Calculations with PBE in Quantum ESPRESSO 7.5 gave the surface energy, band gap, density of states near the Fermi level and work function of 17 films with (11-20) faces, which are collected in the table below.

| crystal | crystal structure | film | surface energy (J/m²) | band gap (eV) | DOS within 0.2 eV of the Fermi level (states/eV per atom) | work function (eV) |
|---|---|---|---|---|---|---|
| IrRu(11-20) | WC type | 8.2 Å | 3.277 | 0.000 | 1.587 | 4.740 |
| TiSiN2(11-20) | R-3m | 4.2 Å | 2.358 | 0.000 | 0.527 | 3.991 |
| BaPtSb(11-20) | P-6m2 | 4.6 Å | 0.536 | 0.000 | 0.918 | 3.507 |
| ZrTiN2(11-20) | P-6m2 | 7.7 Å | 2.408 | 0.000 | 0.542 | 3.597 |
| GeSnC2(11-20) | R3m | 6.8 Å | 0.554 | 0.000 | 0.188 | 4.230 |
| NbSiC2(11-20) | P3m1 | 9.7 Å | 1.698 | 0.000 | 0.384 | 3.853 |
| CdSnSb2(11-20) | R3m | 7.1 Å | 0.340 | 0.000 | 0.543 | 4.739 |
| NbP(11-20) | WC type | 6.7 Å | 2.300 | 0.000 | 0.678 | 4.056 |
| NbMoCN(11-20) | P3m1 | 7.3 Å | 2.472 | 0.000 | 0.422 | 3.738 |
| Al4P2S3(11-20) | P-6m2 | 15.1 Å | 0.366 | 0.000 | 0.152 | 4.928 |
| Al3Ni(11-20) | R-3m | 7.2 Å | 1.243 | 0.000 | 0.486 | 4.234 |
| Ni3N(11-20) | P6_322 | 9.2 Å | 1.751 | 0.000 | 0.750 | 4.538 |
| Hf2PN(11-20) | R-3m | 6.8 Å | 1.639 | 0.000 | 0.404 | 3.817 |
| ScTaC2(11-20) | R-3m | 9.6 Å | 3.059 | 0.000 | 0.267 | 3.619 |
| TiAl(11-20) | WC type | 10.1 Å | 1.468 | 0.000 | 0.854 | 3.445 |
| W6Mo(11-20) | R-3 | 17.9 Å | 3.551 | 0.000 | 0.611 | 4.441 |
| FeNi(11-20) | WC type | 5.0 Å | 2.207 | 0.000 | 0.991 | 4.258 |

The highest surface energy in the table was that of W6Mo(11-20) (3.551 J/m²), and the lowest was that of CdSnSb2(11-20) (0.340 J/m²). No clear relation between the surface energy and the density of states near the Fermi level was apparent in this table.